Using PBEsol in VASP, we calculated the minimum direct gap and density of 12 crystals that contain tellurium, and the results are collected in the table below. The mean atomic mass in the table is not a calculated result, but follows directly from each formula.

```
crystal             minimum direct gap (eV)  density (g/cm³)  mean atomic mass (u)
Hg2Pb2Te3Se (Pm)                        0.3             8.04                159.67
Sr2ZnTeO6 (C2/m)                        1.7             6.13                 46.42
GePb2Te2S (P3m1)                        0.5             7.59                129.05
Mg4TeSe3 (Pm-3m)                        1.2             4.42                 57.72
Zn3CdTeSe3 (Cm)                         0.3             5.55                 84.13
CaTe (zinc blende)                      3.1             3.23                 83.84
Mg4TeSe3 (R3m)                          1.5             3.44                 57.72
ZnPbTe2 (P-4m2)                         1.2             6.08                131.94
Pb4TeSe3 (C2/m)                         0.3             8.37                149.16
K4TeO5 (P-1)                            2.0             3.62                 36.40
Tl2TeO3 (C2/m)                          2.3             7.73                 97.39
MgAg2SiTe4 (I-4)                        0.8             5.32                 97.32
```

Where the mean atomic mass is higher, the density is usually higher as well. The comparison of CaTe with Sr2ZnTeO6 goes against the trend. With 83.84 u to 46.42 u, CaTe has the higher mean atomic mass, but with 3.23 g/cm³ to 6.13 g/cm³, its density is the lower of the two.

Because density is the mean atomic mass divided by the volume per atom, a looser packing can cancel out heavier atoms. That is what happens with CaTe: its volume per atom is 43.156 Å³, against 12.568 Å³ for Sr2ZnTeO6, so it is the less dense crystal. The same thing happens with ZnPbTe2 and Tl2TeO3, whose mean atomic masses are 131.94 u and 97.39 u respectively. Despite the higher mean atomic mass, ZnPbTe2 ends up with a density of 6.08 g/cm³, which is lower than the 7.73 g/cm³ of Tl2TeO3. One might expect the crystal with heavier atoms to be denser, but ZnPbTe2 is less dense than Tl2TeO3. Its atoms occupy 36.034 Å³ each, against 20.933 Å³, and since density is mass per volume, that difference decides the matter. The mean atomic mass of Tl2TeO3 (97.39 u) is close to that of MgAg2SiTe4 (97.32 u), but the density is not: 7.73 g/cm³ for Tl2TeO3, 5.32 g/cm³ for MgAg2SiTe4. If the table is split in two, the 4 crystals that contain lead average 7.52 g/cm³ in density, while the remaining ones average 4.93 g/cm³. Pb4TeSe3 has the highest density in the table, 8.37 g/cm³, and CaTe the lowest density, 3.23 g/cm³.